**Crystals that contain magnesium and their maximum atomic spin moment and volume per atom**

The following table gathers calculated maximum atomic spin moment and volume per atom for 6 crystals that contain magnesium. The calculations were performed in VASP at the PBE+U level.

```
crystal              max. spin moment of an atom (μB)  volume per atom (Å³)
Gd6Mg23C (Fm-3m)                                 7.00                  24.3
Mg2MnAs2O8 (P2_1/c)                              4.64                  14.4
NaMgFeF6 (P-31c)                                 4.43                  12.1
Mg2Nb2VO8 (C2/c)                                 2.62                  11.7
Mg3VB2O8 (Pmc2_1)                                1.05                   9.9
Mg2VCoO6 (P2_1/m)                                0.00                   9.4
```

Without exception, a crystal that precedes another in volume per atom also precedes it in maximum atomic spin moment. The maximum atomic spin moment is largest for Gd6Mg23C, with 7.00 μB, and smallest for Mg2VCoO6, with 0.00 μB. If one separates the 3 crystals that contain vanadium from the others, the mean maximum atomic spin moment is 1.22 μB in the first group and 5.36 μB in the second.